The table below lists the band gap, formation energy, volume per atom and effective electron mass of 13 crystals of three elements, which I calculated with WC in GPAW 26.7.0.

| crystal | structure | band gap (eV) | formation energy (eV/atom) | volume per atom (Å³) | electron mass (mₑ) |
|---|---|---|---|---|---|
| HgPbTe2 | P6_3mc | 0.36 | -0.104 | 39.7 | 0.108 |
| LiSbS2 | P3m1 | 0.45 | -0.603 | 24.7 | 0.849 |
| CsAlSe2 | Fd-3m | 0.52 | -0.830 | 38.3 | 0.172 |
| Al2SbAs | P-4m2 | 0.64 | -0.266 | 25.9 | 0.130 |
| Ga3As2P | P3m1 | 0.66 | -0.326 | 22.2 | 0.046 |
| Mg4PI5 | P-62m | 1.29 | -0.973 | 34.3 | 0.233 |
| ScAgS2 | P3m1 | 1.34 | -1.261 | 20.1 | 0.824 |
| LiAlS2 | P3m1 | 1.43 | -1.148 | 19.6 | 0.263 |
| CsAlS2 | Fd-3m | 1.83 | -1.090 | 32.5 | 0.316 |
| ScInO3 | P3m1 | 2.20 | -2.513 | 11.6 | 0.350 |
| BSbO4 | I-4 | 2.86 | -1.665 | 13.2 | 0.593 |
| LuGaO3 | R-3c | 3.47 | -2.657 | 10.9 | 0.371 |
| YScO3 | P3m1 | 3.64 | -3.569 | 12.0 | 0.958 |

No crystal in the table exceeds YScO3 in effective electron mass (0.958 mₑ), and none falls below Ga3As2P (0.046 mₑ). Crystals with a higher formation energy tend to have a smaller effective electron mass, though not in every case.

I find that LiSbS2 and LiAlS2 break the tendency. LiSbS2 has the higher formation energy (-0.603 eV/atom to -1.148 eV/atom), while its effective electron mass, 0.849 mₑ, is larger than that of LiAlS2, 0.263 mₑ. Averaged over the 3 crystals that contain scandium, the effective electron mass is 0.711 mₑ, against 0.308 mₑ for the rest.